## Calculated values of maximum gap near the Fermi level, distance to the site's neighbours and change in volume per atom across point defects in crystals that contain aluminium

The table below lists the calculated maximum gap near the Fermi level, distance to the site's neighbours and change in volume per atom of 7 point defects in crystals that contain aluminium. All values were obtained with r2SCAN in VASP 6.6.1.

| crystal | crystal structure | defect | max. gap near the Fermi level (eV) | mean distance to neighbours (Å) | change in volume (%) |
|---|---|---|---|---|---|
| AlBAs2 | Cm | Hg-doped, cell of 32 atoms | 0.447 | 2.5869 | 3.62 |
| AlGaIn3P5 | Imm2 | 20% Se | 0.829 | 2.6761 | 5.30 |
| Al3GaSb4 | R3m | Si-doped, cell of 32 atoms | 0.947 | 2.4645 | −1.59 |
| InAlN2 | Pmn2_1 | 6.25% O | 1.149 | 2.0790 | 0.79 |
| Al2GaInN4 | I-4 | As-doped, cell of 32 atoms | 1.169 | 2.0766 | 1.90 |
| Al2GaAsP2 | Imm2 | Mg-doped, cell of 30 atoms | 1.650 | 2.5253 | 1.04 |
| Al3Ga2InN6 | Cm | O-doped, cell of 36 atoms | 2.223 | 2.0531 | 0.38 |

The maximum gap near the Fermi level and the distance to the site's neighbours largely run against each other, so a larger maximum gap near the Fermi level mostly comes with a smaller distance to the site's neighbours. Compare Mg-doped Al2GaAsP2 with InAlN2 with 6.25% O. The maximum gap near the Fermi level is larger for Mg-doped Al2GaAsP2 (1.650 eV against 1.149 eV), but the distance to the site's neighbours of Mg-doped Al2GaAsP2 is larger (2.5253 Å against 2.0790 Å). Among these crystals, O-doped Al3Ga2InN6 has the largest maximum gap near the Fermi level at 2.223 eV, while Hg-doped AlBAs2 has the smallest at 0.447 eV.